Calculated net spin moments per atom for crystals that contain cobalt

We calculated net spin moments per atom for 7 crystals that contain cobalt. The method was PBE and the program was FLEUR. The results are collected in the table below. The mean atomic mass follows from the formula alone. No calculation of the crystal is needed for it.

| crystal | structure | mean atomic mass (u) | net moment per atom (μB) |
|---|---|---|---|
| CoNiB | Ima2 | 42.8 | 0.251 |
| CoNiCu2 | P4mm | 61.2 | 0.536 |
| CoCu3 | R-3m | 62.4 | 0.397 |
| CoCu3 | Cu3Au type | 62.4 | 0.327 |
| Mn3In2Co6Sb | P-3m1 | 72.5 | 1.209 |
| MnCo9PtRu | P3m1 | 73.5 | 1.501 |
| Co4Cu5Pt3 | Pmm2 | 94.9 | 0.635 |

For most crystals here, the mean atomic mass and the net spin moment per atom change in the same direction. A higher mean atomic mass usually comes with a larger net spin moment per atom. The tendency does not hold everywhere. Take CoCu3 (Cu3Au type) and CoNiCu2. The mean atomic mass of CoCu3 (Cu3Au type) is 62.4 u and that of CoNiCu2 is 61.2 u, so CoCu3 (Cu3Au type) has the higher mean atomic mass. Even so, the net spin moment per atom of CoCu3 (Cu3Au type) is smaller than that of CoNiCu2, 0.327 μB compared with 0.536 μB. Of the crystals in the table, 4 contain copper. These have a mean net spin moment per atom of 0.474 μB. The other crystals have a mean of 0.987 μB. The net spin moment per atom is largest for MnCo9PtRu (1.501 μB) and smallest for CoNiB (0.251 μB).